This table gives the transverse speed of sound, longitudinal speed of sound, volume per atom and Poisson's ratio of 7 crystals of three elements. Every value was computed with SevenNet-0 using SevenNet.

```
crystal           transverse speed of sound (km/s)  longitudinal speed of sound (km/s)  volume per atom (Å³)  Poisson's ratio
Al3InO6 (Pc)                                  4.37                                 8.0                   9.4             0.28
FeCo4Ni (P3m1)                                2.63                                 4.9                  10.9             0.30
LuTaO4 (C2/m)                                 2.43                                 5.2                  15.0             0.36
CoCu5S8 (R-3m)                                2.12                                 5.4                  16.4             0.41
Li2MgAg (Pmmm)                                1.73                                 3.6                  18.2             0.35
ZnCd3Se4 (P-43m)                              1.60                                 3.5                  28.3             0.37
In2CuAu (Cmmm)                                1.19                                 3.1                  21.5             0.41
```

Values of longitudinal speed of sound range from 3.1 km/s for In2CuAu up to 8.0 km/s for Al3InO6. Crystals with a higher transverse speed of sound mostly have a higher longitudinal speed of sound as well, though not without exceptions. For FeCo4Ni (transverse speed of sound 2.63 km/s, longitudinal speed of sound 4.9 km/s) and CoCu5S8 (transverse speed of sound 2.12 km/s, longitudinal speed of sound 5.4 km/s), the tendency fails: the higher transverse speed of sound belongs to FeCo4Ni, yet its longitudinal speed of sound is lower.